The minimum optical phonon frequency and density of 9 crystals that contain strontium were calculated with MACE-MPA-0. The program was MACE. The results are in the table.

```
crystal     structure  min. optical phonon at Γ (cm⁻¹)  density (g/cm³)
SrPt3O6          Cmmm                             92.7           10.030
SrTa2SnO6      P4/mmm                             57.5            8.225
BaSrHfTaO6      F-43m                            -56.2            7.982
SrHfO3         I4/mcm                            -78.8            7.480
SrTiRuPbO6       P4mm                            -63.5            7.128
SrCdRuO4         I4mm                            -99.0            6.375
Sr2NbBiTe6      P-3m1                            -52.3            5.531
Sr2Zr3SnO9     P4/mmm                           -156.0            5.343
Sr4N2O         I4/mmm                            -80.1            4.288
```

Crystals with a higher minimum optical phonon frequency mostly have a higher density as well. Sr2NbBiTe6 has a higher minimum optical phonon frequency than SrHfO3 (-52.3 cm⁻¹ against -78.8 cm⁻¹). Yet its density is lower: 5.531 g/cm³ against 7.480 g/cm³. Compare SrHfO3 with Sr4N2O. The minimum optical phonon frequency is almost equal, -78.8 cm⁻¹ and -80.1 cm⁻¹. But the density is 7.480 g/cm³ for SrHfO3 and 4.288 g/cm³ for Sr4N2O. Look at the signs in the table. A negative frequency here is really an imaginary one. An imaginary frequency means that the structure is not stable in this form.